Mean nearest-neighbour distance and surface energy across films with (001) faces that contain antimony

Below, 8 films with (001) faces that contain antimony are compared by their mean nearest-neighbour distance and surface energy. Every entry is a calculated result, obtained with SevenNet-0 in SevenNet.

| crystal | crystal structure | film | mean nearest-neighbour distance (Å) | surface energy (J/m²) |
|---|---|---|---|---|
| ZnSb2O6(001) | P4_2/mnm | 9.3 Å | 1.962 | 1.7 |
| TaSb2(001) | C2/m | 14.3 Å | 2.851 | 1.3 |
| Mn2AlSb(001) | P2_1 | 4.9 Å | 2.517 | 0.8 |
| YSb(001) | rock salt | 9.2 Å | 3.053 | 0.5 |
| Ni3Sn2Sb2(001) | C2/m | 15.6 Å | 2.576 | 0.5 |
| PdSb2(001) | Pa-3 | 13.1 Å | 2.671 | 0.3 |
| LaSbTe(001) | P4/nmm | 9.4 Å | 3.256 | 0.2 |
| NaSb(001) | P2_1/c | 11.0 Å | 3.067 | 0.1 |

The surface energy and the mean nearest-neighbour distance tend to move in opposite directions. TaSb2(001) and Ni3Sn2Sb2(001) run against this tendency. TaSb2(001) has the higher surface energy (1.3 J/m² against 0.5 J/m²), yet its mean nearest-neighbour distance is larger (2.851 Å against 2.576 Å). The surface energy ranges from 0.1 J/m² for NaSb(001) to 1.7 J/m² for ZnSb2O6(001).